**Calculated Young's modulus, elastic constant C44, maximum zone-centre phonon frequency without LO shift and elastic constant C11 of crystals that contain silicon**

The table below lists the Young's modulus, elastic constant C44, maximum zone-centre phonon frequency without LO shift and elastic constant C11 of 7 crystals that contain silicon, calculated with PET-OMAD-S in UPET.

| crystal | Young's modulus (GPa) | C44 (GPa) | max. phonon at Γ, no LO shift (cm⁻¹) | C11 (GPa) |
|---|---|---|---|---|
| HfWSiC (R3m) | 69.51 | 6.7 | 654.9 | 257 |
| La6MgSi (P4/mmm) | 36.02 | 15.6 | 179.8 | 53 |
| NbVSi (P3m1) | 92.34 | 66.2 | 464.8 | 197 |
| Hf2SiC (R-3m) | 199.38 | 81.8 | 589.4 | 268 |
| LaRu3SiSb (P-6m2) | 178.90 | 83.4 | 384.9 | 221 |
| OsSi (CsCl type) | 349.66 | 122.1 | 256.6 | 495 |
| VWSi2Ge2 (P4/mmm) | 328.77 | 153.0 | 403.1 | 303 |

- In the majority of cases, the crystals of higher elastic constant C44 are also those of higher Young's modulus.
- La6MgSi and HfWSiC go against this tendency. La6MgSi has the higher elastic constant C44 of the two (15.6 GPa against 6.7 GPa). Yet its Young's modulus is lower: 36.02 GPa against 69.51 GPa.
- Of all entries, OsSi has the highest Young's modulus and La6MgSi the lowest Young's modulus, at 349.66 GPa and 36.02 GPa respectively.